Maximum shift of a host atom and defect formation energy in point defects in crystals that contain palladium

The table lists the calculated maximum shift of a host atom and defect formation energy of 15 point defects in crystals that contain palladium, obtained with PBEsol in the unnamed plane-wave code.

| crystal | crystal structure | defect | max. shift of a host atom (Å) | defect formation energy (eV) |
|---|---|---|---|---|
| Y3Pd4 | R-3 | N interstitial, cell of 29 atoms | 0.19 | -0.531 |
| MnFe2Ni6Pd3 | Pm | Fe-on-Pd antisite (next to 2 Fe, 2 Mn, 6 Ni and 2 Pd), cell of 24 atoms | 0.06 | 0.352 |
| PdPtGe | Pm | Pt-on-Pd antisite (site 1 of 3), cell of 27 atoms | 0.08 | 0.381 |
| CuPd2Sn | P4/mmm | Cu vacancy, cell of 31 atoms | 0.09 | 0.453 |
| LuPd3 | Cu3Au type | Pd vacancy, cell of 31 atoms | 0.06 | 0.656 |
| LaPd5 | P6/mmm | Pd vacancy (8-fold site), cell of 35 atoms | 0.15 | 0.862 |
| NiPdSi4 | R-3m | Pd interstitial, cell of 25 atoms | 2.39 | 1.023 |
| PdPt3Si2Ge2 | Pm | Ge vacancy (next to 1 Pd, 5 Pt and 2 Si), cell of 31 atoms | 0.12 | 1.110 |
| NiPdSiGe | P2_1/m | Ni vacancy, cell of 31 atoms | 0.23 | 1.437 |
| K2PdC2 | P-3m1 | Pd vacancy, cell of 29 atoms | 0.10 | 1.622 |
| Pd2Si | Pnma | Pd vacancy (4-fold site), cell of 23 atoms | 0.21 | 1.747 |
| Ni2Pd3PtSi3 | Amm2 | Pd vacancy (site 2 of 2), cell of 35 atoms | 0.21 | 1.811 |
| MnPd5Si | P4/mmm | Pd vacancy (11-fold site), cell of 27 atoms | 0.08 | 1.845 |
| ScPd6Sb | P4/mmm | Sb-on-Sc antisite, cell of 32 atoms | 0.04 | 1.876 |
| Pd4S | P-42_1c | Pd-on-S antisite, cell of 40 atoms | 0.19 | 2.101 |

The Sb-on-Sc antisite in ScPd6Sb has the smallest maximum shift of a host atom (0.04 Å), and the Pd interstitial in NiPdSi4 the largest (2.39 Å). The maximum shift of a host atom of these crystals shows no clear dependence on their defect formation energy. Defect energies are for neutral defects, with atoms exchanged with the pure elements.